### Density of states near the Fermi level, mean nearest-neighbour distance, minimum optical phonon frequency and maximum zone-centre phonon frequency without LO shift of crystals that contain tantalum

Here we turn to 9 crystals that contain tantalum. Their density of states near the Fermi level, mean nearest-neighbour distance, minimum optical phonon frequency and maximum zone-centre phonon frequency without LO shift, as calculated with PBEsol in the unnamed plane-wave code, are listed in the table that follows.

| crystal | DOS within 0.2 eV of the Fermi level (states/eV per atom) | mean nearest-neighbour distance (Å) | min. optical phonon at Γ (cm⁻¹) | max. phonon at Γ, no LO shift (cm⁻¹) |
|---|---|---|---|---|
| TaWMoP3 (R3) | 0.48 | 2.4590 | 151.32 | 410.4 |
| TaCo2 (cubic Laves) | 1.40 | 2.4838 | -66.57 | 375.5 |
| TiTaSi2Ge2 (C2) | 0.28 | 2.5732 | 112.95 | 376.4 |
| TiTaRu2 (P-6m2) | 0.92 | 2.6206 | -47.00 | 253.8 |
| ZrTaSi (Ima2) | 0.55 | 2.6532 | 107.60 | 398.6 |
| TiTaCu2 (P-6m2) | 0.99 | 2.7194 | 67.17 | 245.0 |
| Ta2CuRu (Cmmm) | 0.72 | 2.7345 | 89.26 | 221.9 |
| ZrTaW2 (P2/m) | 1.08 | 2.7918 | 118.72 | 229.6 |
| TiTaNb2 (Heusler) | 1.80 | 2.8187 | 132.05 | 210.4 |

We can see a general tendency here: where the maximum zone-centre phonon frequency without LO shift is higher, the density of states near the Fermi level is mostly lower. The tendency does not hold for TaCo2 and Ta2CuRu. With a higher maximum zone-centre phonon frequency without LO shift (375.5 cm⁻¹ against 221.9 cm⁻¹), TaCo2 still has a higher density of states near the Fermi level (1.40 states/eV per atom against 0.72 states/eV per atom). Although the maximum zone-centre phonon frequency without LO shift of TaCo2, 375.5 cm⁻¹, is close to that of TiTaSi2Ge2, 376.4 cm⁻¹, the density of states near the Fermi level of the two is clearly different: 1.40 states/eV per atom against 0.28 states/eV per atom. Of the crystals in the table, TiTaNb2 has the highest density of states near the Fermi level, 1.80 states/eV per atom, and TiTaSi2Ge2 the lowest, 0.28 states/eV per atom. The phonon table uses negative numbers to mark imaginary frequencies. Wherever such a value appears, the structure is not stable in this form.